In what follows, 9 point defects in crystals that contain nitrogen are compared by their maximum atomic spin moment and gap between filled and empty levels, all calculated with PBE in VASP. All structures had first been relaxed with LDA.

\begin{tabular}{lrrrr}
\hline
crystal & crystal structure & defect & max. spin moment of an atom (μB) & gap between filled and empty levels (eV) \\
\hline
Sc2Al2InN5 & R3m & Zn-doped, cell of 40 atoms & 0.129 & 0.00 \\
Ge3N4 & P6\_3/m & Ge vacancy, cell of 27 atoms & 0.698 & 0.00 \\
Al2PN & R3m & P vacancy, cell of 27 atoms & 0.105 & 0.05 \\
Sc2InN3 & P-3m1 & N interstitial, +3\% biaxial strain in the (0001) plane, cell of 25 atoms & 0.258 & 0.26 \\
Si3Ge3N8 & R3 & N vacancy (next to 1 Ge and 2 Si), cell of 27 atoms & 0.186 & 0.29 \\
AlBN2 & P-4m2 & N vacancy, −1.2\% biaxial strain in the (001) plane, cell of 63 atoms & 0.129 & 0.34 \\
Si5GeN8 & Pm & C-doped, cell of 42 atoms & 0.356 & 0.89 \\
ScAlN2 & R3m & C-doped, cell of 28 atoms & 0.350 & 1.08 \\
BN & – & Si-doped, sheet, cell of 32 atoms & 0.242 & 1.60 \\
\hline
\end{tabular}

Here the maximum atomic spin moment and the gap between filled and empty levels appear to vary independently of each other.